### Shear modulus, bulk modulus, mean nearest-neighbour distance and longitudinal speed of sound, computed for crystals that contain caesium

Listed are 8 crystals that contain caesium. For each, shear modulus, bulk modulus, mean nearest-neighbour distance and longitudinal speed of sound were calculated with PET-OMat-S, using UPET 0.3.1.

\begin{tabular}{lrrrrr}
\hline
crystal & structure & shear modulus (GPa) & bulk modulus (GPa) & mean nearest-neighbour distance (Å) & longitudinal speed of sound (km/s) \\
\hline
Cs3LaLu2S6 & C2/m & 23.2 & 40 & 2.93 & 3.77 \\
Cs2NaBiF6 & Fm-3m & 15.6 & 30 & 2.50 & 3.20 \\
CsK3Cl4 & R-3m & 8.1 & 15 & 3.25 & 3.33 \\
Cs2ZnPbBr6 & P4/mmm & 8.1 & 19 & 2.97 & 2.59 \\
Cs2Cu2IBr5 & Fmm2 & 5.3 & 11 & 2.71 & 2.01 \\
Cs8BaPbBr12 & R-3 & 4.7 & 9 & 3.35 & 2.03 \\
Cs4Sb3AsP2 & Cm & 4.6 & 9 & 3.01 & 2.01 \\
Cs4Sn3PbI12 & Pm & 4.6 & 9 & 3.33 & 1.85 \\
\hline
\end{tabular}

Crystals with a higher bulk modulus tend to have a smaller mean nearest-neighbour distance. Cs2ZnPbBr6 and Cs2Cu2IBr5 do not follow this tendency. The bulk modulus of Cs2ZnPbBr6 is higher (19 GPa vs. 11 GPa), yet its mean nearest-neighbour distance is larger than that of Cs2Cu2IBr5 (2.97 Å vs. 2.71 Å).